Calculated mean nearest-neighbour distance, minimum optical phonon frequency and density for crystals that contain calcium

Calculated values of mean nearest-neighbour distance, minimum optical phonon frequency and density for 9 crystals that contain calcium follow. All runs used PET-OMAD-S in UPET.

| crystal | structure | mean nearest-neighbour distance (Å) | min. optical phonon at Γ (cm⁻¹) | density (g/cm³) |
|---|---|---|---|---|
| CaMoPb2O6 | Fm-3m | 2.1422 | -196.15 | 7.646 |
| CaRh2P2 | I4/mmm | 2.4482 | 110.35 | 6.700 |
| CaAgAs | P-62m | 2.7995 | 75.34 | 5.980 |
| Sr2CaMoO6 | I4/m | 2.0786 | -85.52 | 4.991 |
| Ca2VInO6 | P4/mmm | 2.0652 | -398.54 | 4.608 |
| Ca2InSb | Amm2 | 3.0917 | 57.64 | 4.509 |
| Ca3Zn4P4 | Immm | 2.5532 | -58.48 | 4.183 |
| CaCl2 | fluorite | 2.8675 | 158.05 | 2.538 |
| Ca2Si | Pnma | 2.9980 | 96.13 | 2.260 |

The minimum optical phonon frequency ranges from -398.54 cm⁻¹ for Ca2VInO6 to 158.05 cm⁻¹ for CaCl2. As a rule, a higher minimum optical phonon frequency goes with a larger mean nearest-neighbour distance in this table. CaRh2P2 runs against this: its minimum optical phonon frequency is higher than that of Ca2InSb (110.35 cm⁻¹ against 57.64 cm⁻¹), but its mean nearest-neighbour distance is smaller (2.4482 Å against 3.0917 Å). The minimum optical phonon frequency averages -226.74 cm⁻¹ over the 3 crystals that contain oxygen and 73.17 cm⁻¹ over all others. If a phonon frequency in the table is negative, it is imaginary, and the structure is then not stable in its current form.